### Crystals of space group P-4m2: calculated mean nearest-neighbour distance and band gap

Below are 14 crystals of space group P-4m2. For each one, GPAW 26.7.0 calculations at the r2SCAN level give the mean nearest-neighbour distance and band gap shown.

```
crystal     mean nearest-neighbour distance (Å)  band gap (eV)
LuNbO4                                   2.0609           1.80
Al2AsN                                   2.0926           0.00
Ga2AsN                                   2.1471           0.00
In2AsN                                   2.3309           0.00
ZnSnS2                                   2.4647           0.20
Al2SbP                                   2.4781           0.99
Zn2TeSe                                  2.5153           1.52
ZnHgSe2                                  2.5184           0.41
ZrTi3Se8                                 2.5285           0.00
Ta2Fe2BiSb                               2.5844           1.06
MgCd3Cu8                                 2.6093           0.00
TaW7                                     2.6119           0.00
GaInBiAs                                 2.6354           0.00
Na2MgZnAs2                               2.7562           1.08
```

If you sort by mean nearest-neighbour distance, the band gaps come out with no clear pattern. Na2MgZnAs2 has the largest mean nearest-neighbour distance in the table, 2.7562 Å, and LuNbO4 has the smallest, 2.0609 Å.